## Crystals of 5 elements compared by effective hole mass, effective electron mass, band gap and volume per atom

None of the values below were measured. The effective hole mass, effective electron mass, band gap and volume per atom of these 10 crystals of 5 elements were calculated with r2SCAN in VASP 6.6.1.

\begin{tabular}{lrrrr}
\hline
crystal & hole mass (mₑ) & electron mass (mₑ) & band gap (eV) & volume per atom (Å³) \\
\hline
Cs2AgBiI4Br2 (I4/mmm) & 0.350 & 0.243 & 1.22 & 41.94 \\
Cs2CdPbBrCl5 (Pmmm) & 0.281 & 0.355 & 1.66 & 33.59 \\
Ca2Pb2BiSbS (I4mm) & 0.406 & 0.257 & 0.89 & 32.43 \\
Ga4In2Sb3AsP2 (P1) & 0.088 & 0.045 & 0.48 & 26.58 \\
Mg3Zn3TeSe3S2 (Pm) & 0.483 & 0.190 & 1.73 & 24.24 \\
Li4Mg2Sn2SeS7 (P1) & 0.914 & 0.472 & 2.93 & 22.69 \\
Al2Ga3In2BP8 (Pm) & 0.269 & 0.349 & 1.05 & 20.36 \\
BaWMoPbO8 (I-4) & 2.891 & 2.013 & 3.85 & 15.91 \\
ZrTiSi2N4O2 (P1) & 2.078 & 2.622 & 3.12 & 14.41 \\
Ta2NbTl3B2O12 (Amm2) & 1.057 & 0.733 & 2.37 & 13.46 \\
\hline
\end{tabular}

By and large, the larger the volume per atom, the smaller the effective electron mass. Cs2CdPbBrCl5 and Mg3Zn3TeSe3S2 go against this tendency. Cs2CdPbBrCl5 has the larger volume per atom (33.59 Å³ against 24.24 Å³), yet its effective electron mass is larger than that of Mg3Zn3TeSe3S2: 0.355 mₑ compared with 0.190 mₑ. Looking at volume per atom alone, Cs2AgBiI4Br2 leads with 41.94 Å³, and Ta2NbTl3B2O12 trails with 13.46 Å³. The 3 crystals that contain oxygen have a mean volume per atom of 14.59 Å³, the others one of 28.83 Å³. Not every crystal listed here is guaranteed to be makeable. Calculations of this kind cannot settle that, and some exist only on paper.